### Crystals that contain aluminium: mean nearest-neighbour distance, band gap and formation energy

The table lists the mean nearest-neighbour distance, band gap and formation energy of 11 crystals that contain aluminium, calculated with revPBE+D3 in SIESTA 5.4.2.

| crystal | structure | mean nearest-neighbour distance (Å) | band gap (eV) | formation energy (eV/atom) |
|---|---|---|---|---|
| Al2SbAs | Cm | 2.529 | 1.135 | -0.32 |
| Al4Sb2AsP | Cm | 2.485 | 1.001 | -0.35 |
| Al2SbP | Cm | 2.452 | 0.876 | -0.37 |
| Al5BiP4 | I-4 | 2.409 | 1.266 | -0.48 |
| Al5SbP4 | I-4 | 2.401 | 1.426 | -0.54 |
| AlInO3 | Cm | 1.915 | 1.872 | -2.10 |
| AlGa3O6 | Cm | 1.878 | 2.474 | -2.11 |
| AlGaO3 | C2/m | 1.865 | 3.027 | -2.41 |
| Al3GaO6 | Cm | 1.828 | 3.650 | -2.68 |
| Al4GeO8 | C2/m | 1.814 | 3.690 | -2.70 |
| Al2O3 | C2/m | 1.795 | 4.628 | -2.97 |

The largest mean nearest-neighbour distance belongs to Al2SbAs, at 2.529 Å, and the smallest mean nearest-neighbour distance to Al2O3, at 1.795 Å. Every crystal holds the same place whether sorted by mean nearest-neighbour distance or by formation energy.